We calculated the formation energy, volume per atom and density for 11 crystals that contain nitrogen and collected the results in the table below. The method was SevenNet-0, and the program was SevenNet. The column with the mean atomic mass was taken from the formulas, not from the calculations.

| crystal | formation energy (eV/atom) | volume per atom (Å³) | mean atomic mass (u) | density (g/cm³) |
|---|---|---|---|---|
| Ti5CN4 (Immm) | -1.635 | 9.712 | 31 | 5.255 |
| Al2Ga3InN6 (P3m1) | -0.680 | 12.019 | 38 | 5.319 |
| Nb2CrCN2 (Imm2) | -0.633 | 10.548 | 46 | 7.290 |
| Al2Ga3InAs2N4 (Cm) | -0.306 | 15.332 | 49 | 5.269 |
| In3BN4 (Pm) | 0.059 | 13.410 | 51 | 6.366 |
| ZrNb5N6 (Cmmm) | -1.085 | 11.505 | 53 | 7.696 |
| NbN (WC type) | -0.987 | 11.088 | 53 | 8.006 |
| Nb6CN2 (P-31m) | -0.709 | 14.024 | 66 | 7.860 |
| In2PN (R3m) | 0.107 | 20.816 | 69 | 5.477 |
| Hf3CrMo2N6 (P3m1) | -0.946 | 10.661 | 72 | 11.207 |
| Hf4CN3 (Cmmm) | -1.637 | 11.884 | 96 | 13.413 |

Next we compared the density with the mean atomic mass. Crystals with a higher density mostly had a higher mean atomic mass as well, though not in every case. Not all crystals followed this. Compared with In2PN, ZrNb5N6 had a higher density, 7.696 g/cm³ against 5.477 g/cm³, and still a lower mean atomic mass, 53 u against 69 u. Although the atoms of In2PN were heavier, it was the less dense of the two. The reason was that they took up more room: 20.816 Å³ per atom against 11.505 Å³ for ZrNb5N6. Density is the mean atomic mass divided by the volume per atom, so the larger volume more than made up for the extra mass. The mean density was 5.608 g/cm³ for the 4 crystals that contain indium and 8.675 g/cm³ for all the others. The density was highest for Hf4CN3 at 13.413 g/cm³ and lowest for Ti5CN4 at 5.255 g/cm³.